Values of band gap and mean nearest-neighbour distance for 10 crystals that contain lead are given below. They were calculated with Quantum ESPRESSO 7.5 at the PBE level.

```
crystal        structure  band gap (eV)  mean nearest-neighbour distance (Å)
Y6SnPb            P4/mmm            0.0                                 3.41
MgPb           NiAs type            0.0                                 3.08
PdPb2             I4/mcm            0.0                                 3.00
Cr2CoPb          Heusler            0.0                                 2.76
AlPb                R-3m            0.0                                 3.24
Cs2SnPbBr3Cl3         Pm            1.4                                 3.02
ScNbPb2O6         P4/mmm            1.5                                 2.16
CaTi2PbO6         P4/mmm            1.9                                 2.11
BaHf2PbO6          I-42m            3.4                                 2.23
PbF2                Pnma            4.4                                 2.44
```

A larger band gap tends to go with a smaller mean nearest-neighbour distance. This is a tendency, not a strict rule. An exception: Cs2SnPbBr3Cl3 has a larger band gap than Cr2CoPb (1.4 eV against 0.0 eV), yet its mean nearest-neighbour distance of 3.02 Å is larger than the 2.76 Å of Cr2CoPb. Y6SnPb and CaTi2PbO6 mark the two ends of the mean nearest-neighbour distance range. The value is 3.41 Å for Y6SnPb and 2.11 Å for CaTi2PbO6.

The band gaps here come from PBE. They are usually smaller than measured values.